For 9 films that contain selenium, VASP calculations at the PBE level give the minimum direct gap and electron affinity shown below.

```
crystal,crystal structure,film,minimum direct gap (eV),electron affinity (eV)
Na3AsSe4(100),P-42_1c,11.1 Å,0.942,4.62
Mg5Se2S3(11-20),R3m,6.2 Å,2.881,3.15
Cd3Se2S(100),Imm2,8.6 Å,1.448,4.37
Sb4Te3Se3(110),C2/m,7.0 Å,0.869,4.16
MgPbSeS(11-20),R3m,6.1 Å,0.848,3.75
MgSe(110),rock salt,9.7 Å,0.746,4.07
BaSeS(010),Cc,4.9 Å,1.711,3.58
SnSeS(110),Imma,10.8 Å,0.556,5.28
Zn4BeSe5(100),I-4m2,4.0 Å,2.496,3.26
```

Crystals with a larger electron affinity mostly have a smaller minimum direct gap. Na3AsSe4(100) and MgSe(110) break the pattern. The electron affinity of Na3AsSe4(100) is larger (4.62 eV against 4.07 eV), but its minimum direct gap is larger (0.942 eV against 0.746 eV). A further exception is Cd3Se2S(100) against MgPbSeS(11-20): its electron affinity is larger (4.37 eV against 3.75 eV), but its minimum direct gap is larger (1.448 eV against 0.848 eV). The largest electron affinity belongs to SnSeS(110) (5.28 eV), the smallest to Mg5Se2S3(11-20) (3.15 eV).